### Mean nearest-neighbour distance, formation energy, density and minimum direct gap, crystals of space group C2/c

Calculated mean nearest-neighbour distance, formation energy, density and minimum direct gap for 10 crystals of space group C2/c. Method r2SCAN, program VASP.

<table>
<tr><th>crystal</th><th>mean nearest-neighbour distance (Å)</th><th>formation energy (eV/atom)</th><th>density (g/cm³)</th><th>minimum direct gap (eV)</th></tr>
<tr><td>LuAlSi2O7</td><td>1.70</td><td>−3.2462</td><td>4.9</td><td>5.07</td></tr>
<tr><td>ZnSi2SnO6</td><td>1.71</td><td>−2.3782</td><td>4.2</td><td>3.68</td></tr>
<tr><td>K2Bi4S7</td><td>2.65</td><td>−0.6979</td><td>5.0</td><td>1.83</td></tr>
<tr><td>LuTaO4</td><td>1.96</td><td>−3.5513</td><td>9.8</td><td>4.69</td></tr>
<tr><td>K2As4S7</td><td>2.39</td><td>−0.5443</td><td>3.0</td><td>2.16</td></tr>
<tr><td>K2Sb4S7</td><td>2.56</td><td>−0.6699</td><td>3.6</td><td>1.96</td></tr>
<tr><td>CaC2</td><td>1.69</td><td>−0.2170</td><td>2.2</td><td>3.00</td></tr>
<tr><td>V2O5</td><td>1.70</td><td>−2.4618</td><td>4.2</td><td>1.71</td></tr>
<tr><td>NaSbS2</td><td>2.57</td><td>−0.8183</td><td>3.6</td><td>1.18</td></tr>
<tr><td>SbO2</td><td>2.00</td><td>−1.5747</td><td>6.6</td><td>2.80</td></tr>
</table>

The highest density belongs to LuTaO4 (9.8 g/cm³) and the lowest to CaC2 (2.2 g/cm³). In most rows a higher formation energy goes with a lower density. Counterexample: formation energy of K2Bi4S7 is higher than that of ZnSi2SnO6 (−0.6979 eV/atom, −2.3782 eV/atom), yet the density of K2Bi4S7 is higher (5.0 g/cm³, 4.2 g/cm³). 5 crystals contain oxygen. Their mean density is 5.9 g/cm³, against 3.5 g/cm³ for the rest. Density along the group: K2As4S7 3.0 g/cm³, K2Sb4S7 3.6 g/cm³, K2Bi4S7 5.0 g/cm³. Rising at every step.